**Results for crystals of space group I-4: minimum direct gap, density and mean nearest-neighbour distance**

The following 9 crystals of space group I-4 were calculated with TPSS. The program was VASP 6.6.1. The table shows their minimum direct gap, density and mean nearest-neighbour distance. The mean atomic mass in the table was not computed. It is fixed by the chemical formula.

```
crystal,minimum direct gap (eV),density (g/cm³),mean nearest-neighbour distance (Å),mean atomic mass (u)
AlPS4,2.800,2.2,2.099,31.0
Al5SbP4,1.734,2.8,2.407,38.1
AlAsO4,4.530,2.7,1.712,27.7
Al5BiP4,1.509,3.4,2.413,46.8
ScPS4,1.692,2.3,2.135,34.0
BeSO4,7.393,2.3,1.506,17.5
InPS4,2.634,2.9,2.135,45.7
Al5AsP4,2.017,2.6,2.386,33.4
MgSO4,5.956,1.9,1.558,20.1
```

The mean nearest-neighbour distance spans a range from 1.506 Å for BeSO4 to 2.413 Å for Al5BiP4. An inverse trend is visible. Crystals with a larger minimum direct gap mostly show a smaller mean nearest-neighbour distance. Al5AsP4 is an exception. Its minimum direct gap is larger than that of ScPS4 (2.017 eV against 1.692 eV). Yet its mean nearest-neighbour distance, 2.386 Å, is larger than that of ScPS4, 2.135 Å.